## Computed values of formation energy and lattice parameter c for crystals of space group P4/mcc that contain arsenic

For 10 crystals of space group P4/mcc that contain arsenic, the formation energy and lattice parameter c were calculated with PBE, using VASP 6.6.1, and are given below. The mean atomic mass was obtained from the formula of each crystal, not from the calculations.

```
crystal  formation energy (eV/atom)  mean atomic mass (u)  c (Å)
Ho4FeAs                      −0.410                 131.7   6.14
Er4CoAs                      −0.509                 133.8   6.08
Hf4MnAs                      −0.422                 140.6   5.71
Zr4MnAs                      −0.444                  82.5   5.62
Ti4MnAs                      −0.373                  53.6   5.43
Hf4NiAs                      −0.551                 141.3   5.35
Ti4CrAs                      −0.258                  53.1   5.34
Nb4MnAs                      −0.190                  83.6   5.21
V4CuAs                        0.004                  57.0   5.03
V4CoAs                       −0.165                  56.3   4.88
```

In most cases, a higher formation energy went with a smaller lattice parameter c. One counterexample was Ho4FeAs, whose formation energy of −0.410 eV/atom was higher than that of Hf4NiAs, at −0.551 eV/atom. Its lattice parameter c, 6.14 Å, was nevertheless larger than the 5.35 Å found for Hf4NiAs. The formation energy showed no steady trend down the group in the series Ti4MnAs −0.373 eV/atom, Zr4MnAs −0.444 eV/atom, Hf4MnAs −0.422 eV/atom.